**The change in volume per atom and distance to the site's neighbours of point defects in crystals that contain mercury**

The table below lists the change in volume per atom and distance to the site's neighbours of 19 point defects in crystals that contain mercury, all calculated with PBE in the unnamed plane-wave code.

| crystal | crystal structure | defect | change in volume (%) | mean distance to neighbours (Å) |
|---|---|---|---|---|
| Mg4ZnHgSe2S4 | Cm | N-doped, cell of 24 atoms | −4.72 | 2.023 |
| HgS | wurtzite | Cu-doped, cell of 36 atoms | −2.44 | 2.324 |
| CdHgS2 | Cm | Ga-doped, cell of 36 atoms | −0.18 | 2.357 |
| Ga2HgS4 | I-4 | Zn-doped, cell of 35 atoms | −1.83 | 2.384 |
| HgCdSe2 | Pmn2_1 | 12.5% Al | −0.68 | 2.457 |
| MnHgSe2 | Cm | Cu-doped, cell of 32 atoms | −1.50 | 2.464 |
| Hg3TeS2 | P3m1 | Zn-doped, cell of 24 atoms | −2.11 | 2.515 |
| Cd3Hg2Se2S3 | R3m | P-doped, cell of 40 atoms | −0.05 | 2.522 |
| Cu2HgSnSe4 | I-42m | 12.5% Mn | 1.61 | 2.526 |
| Cd3Hg3Te2SeS3 | P31m | Ga-doped, cell of 36 atoms | −0.47 | 2.536 |
| Ca2CdHgS4 | P3m1 | 25% P | 1.10 | 2.733 |
| Al2HgS4 | P-42m | 25% Cl | 18.86 | 2.752 |
| Mg2Hg2TeSe3 | P3m1 | Sb-doped, cell of 32 atoms | 0.00 | 2.795 |
| Mn2HgSn | Pmmm | Al-doped, cell of 32 atoms | −1.70 | 2.856 |
| Cu3HgC | R-3m | Pb-doped, cell of 35 atoms | 1.36 | 2.937 |
| GaHg2PtPb2 | R-3m | Ge-doped, cell of 24 atoms | 0.02 | 2.962 |
| Cd2Hg2Te3Se | R3m | Sb-doped, cell of 32 atoms | 1.86 | 3.013 |
| CdHg2Te3 | P3m1 | Br-doped, cell of 24 atoms | 1.75 | 3.139 |
| LaHg2 | P6/mmm | Ca-doped, −3% biaxial strain in the (0001) plane, cell of 36 atoms | 0.08 | 3.484 |

As a general pattern, the change in volume per atom tends to be larger where the distance to the site's neighbours is larger. Some crystals may not follow it. Exceptions do occur, such as Ca-doped LaHg2 compared with Al2HgS4 with 25% Cl. With 3.484 Å against 2.752 Å, Ca-doped LaHg2 has the larger distance to the site's neighbours, but its change in volume per atom (0.08 %) is smaller than that of Al2HgS4 with 25% Cl (18.86 %). The largest change in volume per atom belongs to Al2HgS4 with 25% Cl, at 18.86 %. At the other end sits N-doped Mg4ZnHgSe2S4, whose change in volume per atom of −4.72 % is the smallest in the table.